All entries in the table below, the layer spacing and minimum direct gap of 9 sheets that contain magnesium, are results of calculations with PBE+D3(BJ) performed in VASP.

| crystal | form | layer spacing (Å) | minimum direct gap (eV) |
|---|---|---|---|
| MgZnH4O4 | 3 layers | 4.5947 | 2.571 |
| MgPbO2 | 2 layers | 4.4539 | 2.383 |
| MgAl2S4 | 2 layers | 12.1345 | 2.252 |
| MgCl2 | turned 180°, Cl over Cl | 6.3973 | 5.949 |
| MgBr2 | 4 layers | 6.2637 | 4.577 |
| MgCdH4O4 | 2 layers | 4.6187 | 2.532 |
| MgI2 | 4 layers | 6.8296 | 3.868 |
| MgIn2Se4 | 2 layers | 13.1983 | 0.603 |
| Mg2H2O3 | 3 layers | 7.2608 | 2.779 |

No clear connection between the layer spacing and the minimum direct gap emerges from these data. The minimum direct gap is largest for MgCl2 (5.949 eV) and smallest for MgIn2Se4 (0.603 eV).